# Volume per atom and minimum optical phonon frequency, computed for crystals of two elements

Calculations with PBE+D3(BJ) in Quantum ESPRESSO gave the volume per atom and minimum optical phonon frequency of 17 crystals of two elements shown in the table.

| crystal | structure | volume per atom (Å³) | min. optical phonon at Γ (cm⁻¹) |
|---|---|---|---|
| BaI2 | P-62m | 40.78 | 34.1 |
| SbI3 | P-31m | 40.39 | 35.9 |
| MgTe | wurtzite | 32.96 | 35.0 |
| SnS2 | P4_2/nmc | 25.39 | 41.0 |
| SbAs3 | Pm | 23.35 | 62.7 |
| SnS2 | Fd-3m | 23.12 | 57.5 |
| BeCl2 | Ibam | 22.01 | 71.0 |
| CuCl2 | C2/m | 21.32 | 90.0 |
| CuBr | P4/nmm | 20.65 | 66.7 |
| Li3Bi | Fm-3m | 17.30 | 189.8 |
| BeCl2 | CdI2 type | 17.27 | 129.8 |
| HgO | Pnma | 16.92 | 34.1 |
| BaO2 | I4/mmm | 16.79 | 152.7 |
| SnF4 | I4/mmm | 13.86 | 132.4 |
| AlF3 | ReO3 type | 11.84 | 217.7 |
| HC | P-3m1 | 6.33 | 1113.6 |
| H2O | I4_1/amd | 6.33 | 184.1 |

Minimum optical phonon frequency and volume per atom tend to move in opposite directions across the table. The tendency does not hold for SbAs3 compared with HgO. Although SbAs3 has the higher minimum optical phonon frequency (62.7 cm⁻¹, against 34.1 cm⁻¹ for HgO), its volume per atom of 23.35 Å³ is larger than the 16.92 Å³ of HgO. Another case: Li3Bi has a higher minimum optical phonon frequency than SnF4 (189.8 cm⁻¹ vs. 132.4 cm⁻¹), while the volume per atom of Li3Bi (17.30 Å³) is larger than that of SnF4 (13.86 Å³).